# Calculated surface energy and band gap of films with (110) faces that contain indium

We calculated the surface energy and band gap of 11 films with (110) faces that contain indium. The method was PBEsol. The calculations ran in VASP.

| crystal | crystal structure | film | surface energy (J/m²) | band gap (eV) |
|---|---|---|---|---|
| AlIn4N5(110) | C2/m | 12.1 Å | 1.868 | 0.0 |
| Li2InAg(110) | F-43m | 4.6 Å | 0.807 | 0.0 |
| InAgAu(110) | half-Heusler | 6.8 Å | 0.802 | 0.0 |
| GaInP2(110) | I-42d | 4.0 Å | 0.625 | 1.7 |
| InAs(110) | zinc blende | 19.4 Å | 0.552 | 0.3 |
| Ga2InAs3(110) | Cmc2_1 | 8.0 Å | 0.526 | 1.3 |
| CuInS2(110) | I-42d | 9.7 Å | 0.496 | 0.7 |
| In2Ge(110) | antifluorite | 11.9 Å | 0.486 | 0.0 |
| In(110) | bcc | 10.5 Å | 0.394 | 0.0 |
| InAgS2(110) | I-42d | 4.1 Å | 0.355 | 2.0 |
| InBi(110) | zinc blende | 7.1 Å | 0.341 | 0.0 |

Sort the crystals by surface energy. The band gap then follows no clear trend. AlIn4N5(110) has the highest surface energy, with 1.868 J/m². InBi(110) has the lowest, with 0.341 J/m².